Runs with HSE06@PBE in GPAW give the electron affinity, minimum direct gap and ionisation energy of 17 films that contain sulfur shown below. These calculations use structures relaxed earlier with r2SCAN.

```
crystal	crystal structure	film	electron affinity (eV)	minimum direct gap (eV)	ionisation energy (eV)
GaInS3(11-20)	R3c	12.7 Å	4.9	2.4	7.303
ZnS(10-10)	wurtzite	6.6 Å	3.2	3.5	6.796
InAgS2(010)	Pna2_1	8.2 Å	4.3	2.3	6.672
CsCSN(100)	Pnma	4.1 Å	1.4	5.2	6.576
Cd2SeS(100)	Pmn2_1	4.2 Å	3.6	2.8	6.470
Cd2HgSeS2(010)	Cm	4.1 Å	3.8	2.6	6.345
CdBiS2Br(010)	C2/m	6.0 Å	4.4	1.9	6.318
Cd6TeS5(100)	C2	12.6 Å	4.2	2.0	6.255
KInS2(11-20)	R-3m	3.9 Å	2.4	3.7	5.980
MgPbSeS(11-20)	P-6m2	3.9 Å	3.1	2.8	5.880
TlS(101)	I4/mcm	10.2 Å	3.4	2.0	5.397
NaYS2(11-20)	R-3m	9.8 Å	2.3	3.0	5.386
Pb4TeSe2S(001)	C2/m	21.3 Å	4.3	1.1	5.341
Mg3Se2S(10-10)	P-3m1	9.8 Å	3.4	1.6	4.982
RbYS2(11-20)	R-3m	6.1 Å	1.7	3.0	4.758
LaSO(110)	Cmce	5.4 Å	1.4	3.3	4.657
CsLuS2(11-20)	R-3m	5.9 Å	1.7	2.9	4.512
```

- The minimum direct gap is largest for CsCSN(100), at 5.2 eV, and smallest for Pb4TeSe2S(001), at 1.1 eV.
- Across the table, electron affinities and minimum direct gaps mostly move in opposite directions.
- Compare GaInS3(11-20) with Mg3Se2S(10-10): the electron affinity of GaInS3(11-20) is larger at 4.9 eV (against 3.4 eV), but its minimum direct gap of 2.4 eV is larger than the 1.6 eV of Mg3Se2S(10-10).
- ZnS(10-10) and CsLuS2(11-20) likewise go against the tendency. The electron affinity of ZnS(10-10) is larger (3.2 eV against 1.7 eV), while its minimum direct gap is larger (3.5 eV against 2.9 eV for CsLuS2(11-20)).